# Crystals of space group P-3m1 compared by Young's modulus, mean nearest-neighbour distance and elastic constant C44

This entry covers 8 crystals of space group P-3m1. Their Young's modulus, mean nearest-neighbour distance and elastic constant C44 were calculated with SevenNet-0, using SevenNet 0.13.0.

| crystal | Young's modulus (GPa) | mean nearest-neighbour distance (Å) | C44 (GPa) |
|---|---|---|---|
| Pb3SeS2 | 56 | 3.0271 | 34.01 |
| CuAuSn2 | 41 | 2.7216 | 19.23 |
| Co2NiGe6 | 48 | 2.4318 | 14.70 |
| GaMo4P2C | 145 | 2.3479 | 61.73 |
| ScHf2C3 | 341 | 2.3134 | 150.97 |
| TaMoC2 | 302 | 2.2430 | 116.09 |
| ZrHfW2N4 | 273 | 2.2154 | 70.31 |
| Zr2NbO6 | 223 | 2.1782 | 112.35 |

The Young's modulus is highest for ScHf2C3, with 341 GPa. It is lowest for CuAuSn2, with 41 GPa. Where the elastic constant C44 is higher, the Young's modulus is mostly higher too. Compare CuAuSn2 with Co2NiGe6. The elastic constant C44 of CuAuSn2 is higher, at 19.23 GPa versus 14.70 GPa. Its Young's modulus, at 41 GPa versus 48 GPa, is lower all the same. Split the table into the 3 crystals that contain carbon and the rest. The mean Young's modulus is 263 GPa for the first group and 128 GPa for the second.